Table of maximum zone-centre phonon frequency without LO shift and mean nearest-neighbour distance for crystals of space group Pmm2 that contain oxygen

Below are the maximum zone-centre phonon frequency without LO shift and mean nearest-neighbour distance for 9 crystals of space group Pmm2 that contain oxygen. I computed every value with MACE-MPA-0 in MACE.

| crystal | max. phonon at Γ, no LO shift (cm⁻¹) | mean nearest-neighbour distance (Å) |
|---|---|---|
| YTaPb2O6 | 769.68 | 2.08 |
| KLaHf2O6 | 761.02 | 2.19 |
| Na2TaNbO6 | 879.52 | 2.06 |
| Sr2ScTaO6 | 785.76 | 2.13 |
| Sr3ZrSn2O9 | 734.39 | 2.21 |
| Mg2ScTaO6 | 826.47 | 1.93 |
| Ta3SbO10 | 901.24 | 1.95 |
| Sr2LaNbO6 | 711.23 | 2.11 |
| Ca2ScTaO6 | 793.52 | 2.04 |

Where the mean nearest-neighbour distance is larger, the maximum zone-centre phonon frequency without LO shift is usually lower. The rule is not strict. KLaHf2O6 and Sr2LaNbO6 do not fit the trend: mean nearest-neighbour distance 2.19 Å against 2.11 Å, yet maximum zone-centre phonon frequency without LO shift 761.02 cm⁻¹ against 711.23 cm⁻¹, so the maximum zone-centre phonon frequency without LO shift of KLaHf2O6 is higher.